## Selenium-doped crystals: substitution energy and maximum atomic spin moment

This table lists the substitution energy and maximum atomic spin moment of 16 selenium-doped crystals, which I calculated with r2SCAN in VASP.

```json
[
  {"crystal": "BaBr2", "crystal structure": "Pnma", "defect": "Se-doped, cell of 24 atoms", "substitution energy (eV)": 2.62, "max. spin moment of an atom (μB)": 0.51},
  {"crystal": "Cs2IF", "crystal structure": "P4/mbm", "defect": "Se-doped, cell of 32 atoms", "substitution energy (eV)": 2.23, "max. spin moment of an atom (μB)": 0.49},
  {"crystal": "CdCl2", "crystal structure": "–", "defect": "Se-doped, sheet, cell of 36 atoms", "substitution energy (eV)": 2.68, "max. spin moment of an atom (μB)": 0.49},
  {"crystal": "NaCl", "crystal structure": "rock salt", "defect": "Se-doped, cell of 32 atoms", "substitution energy (eV)": 3.77, "max. spin moment of an atom (μB)": 0.49},
  {"crystal": "KBr", "crystal structure": "CsCl type", "defect": "Se-doped, cell of 32 atoms", "substitution energy (eV)": 3.14, "max. spin moment of an atom (μB)": 0.46},
  {"crystal": "Ac2BrClO2", "crystal structure": "P4mm", "defect": "Se-doped, cell of 24 atoms", "substitution energy (eV)": 3.10, "max. spin moment of an atom (μB)": 0.45},
  {"crystal": "AgBC4N4", "crystal structure": "P-43m", "defect": "Se-doped, cell of 40 atoms", "substitution energy (eV)": 2.89, "max. spin moment of an atom (μB)": 0.44},
  {"crystal": "ZnAl2O4", "crystal structure": "spinel", "defect": "Se-doped, cell of 56 atoms", "substitution energy (eV)": 10.87, "max. spin moment of an atom (μB)": 0.43},
  {"crystal": "CuCSN", "crystal structure": "P6_3mc", "defect": "Se-doped, cell of 32 atoms", "substitution energy (eV)": 3.07, "max. spin moment of an atom (μB)": 0.37},
  {"crystal": "BN", "crystal structure": "wurtzite", "defect": "Se-doped, cell of 48 atoms", "substitution energy (eV)": 14.93, "max. spin moment of an atom (μB)": 0.35},
  {"crystal": "MgCN2", "crystal structure": "R-3m", "defect": "Se-doped, cell of 64 atoms", "substitution energy (eV)": 5.53, "max. spin moment of an atom (μB)": 0.31},
  {"crystal": "Th2BrN2Cl", "crystal structure": "P2_1/m", "defect": "Se-doped, cell of 24 atoms", "substitution energy (eV)": 2.24, "max. spin moment of an atom (μB)": 0.30},
  {"crystal": "InP", "crystal structure": "zinc blende", "defect": "Se-doped, cell of 32 atoms", "substitution energy (eV)": 3.76, "max. spin moment of an atom (μB)": 0.23},
  {"crystal": "KClO3", "crystal structure": "P2_1/m", "defect": "Se-doped, cell of 40 atoms", "substitution energy (eV)": -1.49, "max. spin moment of an atom (μB)": 0.21},
  {"crystal": "K2BrClO6", "crystal structure": "R3m", "defect": "Se-doped, cell of 40 atoms", "substitution energy (eV)": -1.68, "max. spin moment of an atom (μB)": 0.19},
  {"crystal": "ScAlN2", "crystal structure": "P3m1", "defect": "Se-doped, cell of 36 atoms", "substitution energy (eV)": 3.86, "max. spin moment of an atom (μB)": 0.13}
]
```

I find the largest maximum atomic spin moment for Se-doped BaBr2 (0.51 μB) and the smallest maximum atomic spin moment for Se-doped ScAlN2 (0.13 μB). I could not find a clear link between the substitution energy and the maximum atomic spin moment in these data. With substitution energy values of 2.23 eV and 2.24 eV, Se-doped Cs2IF and Se-doped Th2BrN2Cl are almost alike in this respect. Their maximum atomic spin moment values, 0.49 μB and 0.30 μB, are not.

The defects are neutral, and their energies are for atoms exchanged with the pure elements.